Given: the minimum optical phonon frequency, Fermi velocity and mean nearest-neighbour distance of 11 crystals that contain mercury, as calculated with PBEsol in VASP. The formula alone fixes the mean atomic mass, so it is not a result of the calculations.

```
crystal      structure  mean atomic mass (u)  min. optical phonon at Γ (cm⁻¹)  mean Fermi velocity (×10⁵ m/s)  mean nearest-neighbour distance (Å)
TiHgPd2        Heusler                   115                           114.99                             3.5                                 2.75
MgHgSb    half-Heusler                   116                            95.44                             7.1                                 2.95
Ag2HgSn          F-43m                   134                            66.51                            10.0                                 2.97
NaSrHg2        Heusler                   128                            45.11                             5.5                                 3.29
NaHg3       Cu3Au type                   156                            41.79                             9.8                                 3.20
CuHg3       Cu3Au type                   166                            35.33                            11.0                                 3.01
HgSnTeSe          Pmm2                   131                            31.90                             6.9                                 2.84
HgPb           WC type                   204                            24.46                            11.3                                 3.29
InHg3           I4/mmm                   179                            20.08                            12.2                                 3.08
Hg2AsBr           P3m1                   139                            17.21                             6.8                                 2.64
AlHg3           I4/mmm                   157                            14.33                            12.5                                 2.98
```

Crystals with a higher minimum optical phonon frequency mostly have a lower mean atomic mass. An exception: CuHg3 has a higher minimum optical phonon frequency than Hg2AsBr (35.33 cm⁻¹ against 17.21 cm⁻¹), and still its mean atomic mass of 166 u is higher than that of Hg2AsBr, 139 u. The tendency fails for HgPb and AlHg3 too. With 24.46 cm⁻¹ against 14.33 cm⁻¹, the minimum optical phonon frequency of HgPb is higher, yet its mean atomic mass, 204 u, is higher than the 157 u found for AlHg3.